Electron affinity, ionisation energy and band gap for a set of films with (100) faces

Each row gives one of 6 films with (100) faces. The columns hold the electron affinity, ionisation energy and band gap, as calculated with PBE+D4 in VASP. Structures were relaxed beforehand with PBE.

| crystal | crystal structure | film | electron affinity (eV) | ionisation energy (eV) | band gap (eV) |
|---|---|---|---|---|---|
| Ga2O3(100) | C2/m | 12.1 Å | 5.05 | 7.0 | 2.0 |
| In2Se3(100) | Imm2 | 10.4 Å | 4.53 | 5.6 | 1.1 |
| Zn2CdSeS2(100) | Imm2 | 4.0 Å | 3.52 | 5.8 | 2.3 |
| Mg5TeSe3S(100) | Imm2 | 8.6 Å | 3.44 | 5.5 | 2.0 |
| MgSiO3(100) | C2/m | 18.8 Å | 3.31 | 7.7 | 4.4 |
| CaMgH4(100) | P2_1/m | 11.5 Å | 3.21 | 5.8 | 2.6 |

- Ga2O3(100) has the largest electron affinity in the table, at 5.05 eV. CaMgH4(100) has the smallest, at 3.21 eV.
- A larger electron affinity usually goes with a smaller band gap here. This is a tendency, not a strict rule.
- Ga2O3(100) has a larger electron affinity than In2Se3(100), at 5.05 eV against 4.53 eV. Yet its band gap is larger, at 2.0 eV against 1.1 eV.
- Averaged over the 3 crystals that contain magnesium, the electron affinity is 3.32 eV. Averaged over all others, it is 4.37 eV.